### Density, density of states near the Fermi level, formation energy and lattice parameter a: results for crystals of space group P3m1 that contain carbon

For 11 crystals of space group P3m1 that contain carbon, density, density of states near the Fermi level, formation energy and lattice parameter a were calculated with AM05 using VASP. The results are listed below.

| crystal | density (g/cm³) | DOS within 0.2 eV of the Fermi level (states/eV per atom) | formation energy (eV/atom) | a (Å) |
|---|---|---|---|---|
| NbVBC | 6.76 | 0.45 | -0.5598 | 3.2226 |
| NbAlCN | 4.90 | 0.63 | -0.4021 | 3.2195 |
| NbMoSiC | 7.35 | 0.69 | -0.2459 | 2.9690 |
| WMoSiC | 10.84 | 0.35 | -0.1205 | 2.9504 |
| NbAlPC | 4.28 | 0.35 | -0.0559 | 3.6900 |
| SnGeSiC | 5.19 | 0.07 | 0.3964 | 3.7159 |
| Si2Ge3C | 4.30 | 0.09 | 0.4094 | 3.7173 |
| TiGeSnC | 5.69 | 0.69 | 0.5006 | 3.3833 |
| Ge3C | 5.53 | 0.14 | 0.5598 | 3.6249 |
| VGeSnC | 5.93 | 0.64 | 0.7188 | 3.4174 |
| GeSnPbC | 7.64 | 0.50 | 0.7609 | 3.4758 |

At the top of the lattice parameter a range is Si2Ge3C with 3.7173 Å. At the bottom is WMoSiC with 2.9504 Å. The table shows a tendency for lattice parameter a to be smaller where density is higher. GeSnPbC and NbAlCN run against this tendency. GeSnPbC has the higher density, 7.64 g/cm³ against 4.90 g/cm³, yet its lattice parameter a is larger: 3.4758 Å against 3.2195 Å. The 6 entries that contain germanium have an average lattice parameter a of 3.5558 Å, compared with 3.2103 Å for all other entries.